### Density and mean nearest-neighbour distance of crystals that contain germanium

Below you'll find the density and mean nearest-neighbour distance of 8 crystals that contain germanium. Everything was calculated in Quantum ESPRESSO at the PBE level. Just to be clear, the mean atomic mass comes from the formula, not from the calculations.

```
crystal,mean atomic mass (u),density (g/cm³),mean nearest-neighbour distance (Å)
GeBiSbS4 (I-4m2),75.94,5.16,2.719
SiGe (R-3m),50.36,3.81,2.415
Ge3N4 (P31c),39.13,5.08,1.852
GeC7 (Amm2),19.59,4.46,1.604
LaCu2Ge2 (I4/mmm),82.25,7.43,2.633
Nb2VSi5Ge (I4mm),49.98,5.72,2.643
Cd2Ge2Te2SeS (Pmm2),92.04,5.72,2.684
Na2Ni3Pd3Ge4 (P6/mmm),69.32,6.87,2.566
```

Roughly speaking, crystals with a larger mean nearest-neighbour distance tend to have a higher mean atomic mass too. It doesn't hold for Nb2VSi5Ge compared with Na2Ni3Pd3Ge4. Its mean nearest-neighbour distance is larger (2.643 Å against 2.566 Å), yet its mean atomic mass, at 49.98 u, is lower than that of Na2Ni3Pd3Ge4, at 69.32 u. GeBiSbS4 has the largest mean nearest-neighbour distance here, 2.719 Å. At the other end is GeC7, with 1.604 Å.